# Calculated values of density and mean nearest-neighbour distance for crystals that contain silicon

I ran MACE-MPA-0 calculations in MACE 0.3.16 for 11 crystals that contain silicon, and the table gives the density and mean nearest-neighbour distance that came out of them. The mean atomic mass is given by the formula and does not depend on the calculations.

```
crystal            density (g/cm³)  mean atomic mass (u)  mean nearest-neighbour distance (Å)
SiCO4 (P-6m2)                2.127                    17                                1.434
Zr2SiGeO8 (I-4m2)            4.821                    34                                1.780
ZrHfSi2O8 (C222)             5.395                    38                                1.845
SiSb12O20 (I23)              5.907                    55                                1.969
SiSe2 (P3_121)               3.910                    62                                2.315
V6GaSi (Pm-3)                6.388                    50                                2.352
SiGe2Sn (C2/m)               4.867                    73                                2.455
TiSi2 (Immm)                 4.172                    35                                2.613
ZrNbSi2 (Pmmm)               5.908                    60                                2.664
In6SiS (P-6m2)               5.124                    94                                2.694
SiSn (CsCl type)             5.697                    73                                3.029
```

A higher mean atomic mass usually goes with a larger mean nearest-neighbour distance here. The tendency does not hold for SiSb12O20 and TiSi2. The mean atomic mass of SiSb12O20 is 55 u and that of TiSi2 is 35 u, but the mean nearest-neighbour distance of SiSb12O20, 1.969 Å, is smaller than the 2.613 Å of TiSi2. The tendency is likewise broken by SiGe2Sn and ZrNbSi2: the mean atomic mass is higher for SiGe2Sn (73 u) than for ZrNbSi2 (60 u), but the mean nearest-neighbour distance is smaller for SiGe2Sn (2.455 Å) than for ZrNbSi2 (2.664 Å).